# Crystals that contain tungsten: Debye temperature and volume per atom

The rows hold 6 crystals that contain tungsten. Their Debye temperature and volume per atom are calculated values, obtained with PET-OMat-S in UPET. The mean atomic mass was not computed. It is read off the chemical formula.

| crystal | structure | elastic Debye temperature (K) | mean atomic mass (u) | volume per atom (Å³) |
|---|---|---|---|---|
| Ni7W | Fm-3m | 434 | 74 | 11.37 |
| WMoSi4 | P2 | 559 | 65 | 13.57 |
| VWSi2Ge2 | Cmmm | 524 | 73 | 14.22 |
| HfV2WSi4 | Pm | 454 | 72 | 14.56 |
| RhIrW2 | Pmma | 386 | 166 | 15.06 |
| TaWMoAs3 | R3 | 399 | 114 | 16.82 |

The Debye temperature ranges from 386 K for RhIrW2 to 559 K for WMoSi4. Crystals with a higher mean atomic mass tend to have a lower Debye temperature. One exception is VWSi2Ge2. Its mean atomic mass is higher than that of HfV2WSi4, 73 u against 72 u. Yet its Debye temperature is higher, 524 K against 454 K.